Bulk modulus and Debye temperature for crystals that contain silver

Below are the bulk modulus and Debye temperature of 8 crystals that contain silver. All values were calculated at the PET-OMat-S level with UPET 0.3.1.

| crystal | structure | bulk modulus (GPa) | elastic Debye temperature (K) |
|---|---|---|---|
| Na7Ag2P3 | C2/m | 17 | 200.31 |
| GaAgHg2SeS3 | Cm | 51 | 190.64 |
| In2CuAgSe2S2 | P-4 | 53 | 215.17 |
| In3Ag5 | Amm2 | 63 | 175.96 |
| CuAg2Rh | Cmmm | 128 | 271.61 |
| Al3Co2Ag | P2/m | 132 | 428.94 |
| Ti2AgPt | P4/mmm | 134 | 305.64 |
| Co4Ag | C2 | 149 | 314.94 |

On the whole, the bulk modulus follows the Debye temperature: where the Debye temperature is higher, the bulk modulus is usually higher too. An exception is Na7Ag2P3: its Debye temperature (200.31 K) is higher than that of In3Ag5 (175.96 K), yet its bulk modulus (17 GPa) is lower than that of In3Ag5 (63 GPa). The highest Debye temperature in the table belongs to Al3Co2Ag (428.94 K), and the lowest to In3Ag5 (175.96 K).